## Band gap and effective electron mass of crystals of space group Amm2

For 10 crystals of space group Amm2 we compute the band gap and effective electron mass with TPSS, using VASP, and collect the results in the table below. The geometries rest on PBEsol, with which we relax each crystal before the calculations reported here.

```
crystal        band gap (eV)  electron mass (mₑ)
Y3BiS2O4                2.44                1.03
ZrHfSn2Pb4O12           2.40                0.34
Zn3CdO4                 0.41                0.11
K4Ag2BiAs               1.17                0.27
Ba2TiPbO6               0.83                0.54
K2PtI3Br                1.33                0.59
Y3BiSeSO4               2.14                0.95
Y3BiSe2O4               1.85                0.91
K2PtIBr3                1.42                0.65
K5PS4Cl2                3.09                1.40
```

- K5PS4Cl2 shows the largest band gap in the table (3.09 eV), while Zn3CdO4 shows the smallest (0.41 eV).
- A larger band gap tends to go with a larger effective electron mass in this table.
- ZrHfSn2Pb4O12 and K2PtIBr3 depart from the trend. With a band gap of 2.40 eV, ZrHfSn2Pb4O12 exceeds K2PtIBr3 (1.42 eV), yet the effective electron mass of ZrHfSn2Pb4O12, 0.34 mₑ, is smaller than that of K2PtIBr3, 0.65 mₑ.
- A mean band gap of 2.56 eV characterizes the 3 crystals that contain sulfur, compared with 1.34 eV for the others.